Here we report the shear modulus, formation energy, elastic constant C11 and volume per atom for 10 crystals that contain aluminium, all calculated with PET-OMat-S using UPET 0.3.1.

| crystal | structure | shear modulus (GPa) | formation energy (eV/atom) | C11 (GPa) | volume per atom (Å³) |
|---|---|---|---|---|---|
| AlGa2BN4 | R3m | 72.6 | -0.67 | 275.5 | 10.0 |
| Al5GaN6 | R3 | 120.8 | -1.31 | 367.9 | 10.8 |
| ScAl2GaN4 | P-42m | 78.6 | -1.19 | 233.1 | 11.9 |
| TiAl2Co4W | P4/mmm | 86.4 | -0.33 | 320.8 | 12.7 |
| TiAl2Rh | R-3m | 40.3 | -0.44 | 184.5 | 15.5 |
| Al3CuIr | P3m1 | 73.0 | -0.59 | 224.2 | 15.5 |
| Ti3Al2Mo | P-3m1 | 50.4 | -0.36 | 219.2 | 16.1 |
| Nb8AlNi2Si | P422 | 77.4 | -0.26 | 262.1 | 16.5 |
| AlGaPt | R-3m | 24.7 | -0.75 | 150.0 | 17.8 |
| Al4Ga2SbAs5 | P3m1 | 35.4 | -0.35 | 109.9 | 24.7 |

The data show a tendency for the elastic constant C11 to fall as the volume per atom rises, so crystals with a larger volume per atom mostly show a lower elastic constant C11. Nb8AlNi2Si and TiAl2Rh run against this tendency: Nb8AlNi2Si has the larger volume per atom (16.5 Å³ against 15.5 Å³), yet its elastic constant C11 is higher (262.1 GPa against 184.5 GPa). For the 3 crystals that contain nitrogen, the volume per atom averages 10.9 Å³, compared with 17.0 Å³ for the rest. Al4Ga2SbAs5 has the largest volume per atom in the table, at 24.7 Å³, and AlGa2BN4 has the smallest, at 10.0 Å³.